**Calculated elastic constant C13, maximum zone-centre phonon frequency without LO shift and elastic constant C11 of elemental crystals**

We report the elastic constant C13, maximum zone-centre phonon frequency without LO shift and elastic constant C11 of 14 elemental crystals. The values were obtained from PET-MAD-S 1.6 calculations in UPET.

| crystal | structure | C13 (GPa) | max. phonon at Γ, no LO shift (cm⁻¹) | C11 (GPa) |
|---|---|---|---|---|
| Li | R-3m | 4 | 281.75 | 23.8 |
| Te | P3_121 | 18 | 137.83 | 22.5 |
| Te | P3_221 | 18 | 137.84 | 22.6 |
| Sn | P6_3/mmc | 19 | 182.80 | 68.5 |
| Lu | hcp | 24 | 107.20 | 69.7 |
| Si | P6_3/mmc | 37 | 508.62 | 166.6 |
| Si | R-3 | 39 | 478.05 | 181.3 |
| Ti | P6/mmm | 48 | 217.06 | 178.3 |
| Al | P6_3/mmc | 54 | 339.02 | 139.1 |
| Nb | P6/mmm | 72 | 197.77 | 229.0 |
| Ta | P6/mmm | 104 | 146.35 | 284.7 |
| Pd | hcp | 123 | 216.32 | 225.9 |
| Ru | hcp | 137 | 227.92 | 470.8 |
| Ir | hcp | 170 | 202.46 | 513.8 |

The elastic constant C13 is highest for Ir and lowest for Li. There is a tendency for the elastic constant C11 to be higher where the elastic constant C13 is higher. A departure from this pattern appears for Al and Si (R-3). The elastic constant C13 is higher for Al (54 GPa) than for Si (R-3) (39 GPa), yet the elastic constant C11 is lower for Al (139.1 GPa) than for Si (R-3) (181.3 GPa).